Calculations with rVV10 in VASP gave the energy above the bulk and minimum direct gap of 6 sheets that contain bromine shown in the table.

| crystal | form | energy above the bulk (J/m²) | minimum direct gap (eV) |
|---|---|---|---|
| PbBr2 | single layer | 0.23 | 3.03 |
| InBiI2Br4 | single layer | 0.23 | 2.22 |
| GeSnI2Br2 | 3 layers | 0.27 | 1.74 |
| NbBr2O | 2 layers | 0.31 | 0.97 |
| Ge2BrN | 2 layers | 0.35 | 1.17 |
| TiPBr | single layer | 0.40 | 1.34 |

The data show a general tendency for energy above the bulk to fall as minimum direct gap rises. TiPBr departs from the tendency relative to NbBr2O: minimum direct gap 1.34 eV against 0.97 eV, energy above the bulk 0.40 J/m² against 0.31 J/m². Its energy above the bulk is thus higher although its minimum direct gap is larger.